**Calculated lattice parameter a and elastic constant C11 of crystals of space group I4mm that contain zinc**

Below are the lattice parameter a and elastic constant C11 of 6 crystals of space group I4mm that contain zinc. All values were calculated with PET-OMat-S in UPET.

| crystal | a (Å) | C11 (GPa) |
|---|---|---|
| CaZn3Ga | 4.230 | 79.6 |
| LaZnNi2Si | 4.226 | 155.9 |
| SrZn3Ga | 4.391 | 78.6 |
| Nb3ZnNi | 3.303 | 199.9 |
| BaZn3Ga | 4.702 | 80.0 |
| ZrHfZn6 | 4.195 | 153.3 |

As a tendency, crystals with a larger lattice parameter a showed a lower elastic constant C11. This did not hold for LaZnNi2Si and ZrHfZn6. LaZnNi2Si had a larger lattice parameter a (4.226 Å, against 4.195 Å for ZrHfZn6), and yet its elastic constant C11 was higher: 155.9 GPa against 153.3 GPa. A close match in lattice parameter a between CaZn3Ga and LaZnNi2Si, 4.230 Å and 4.226 Å, did not carry over to the elastic constant C11, which was 79.6 GPa and 155.9 GPa. The smallest lattice parameter a in the table belonged to Nb3ZnNi (3.303 Å), the largest to BaZn3Ga (4.702 Å). Taken as a group, the 3 crystals that contain gallium averaged 4.441 Å in lattice parameter a, the remaining ones 3.908 Å.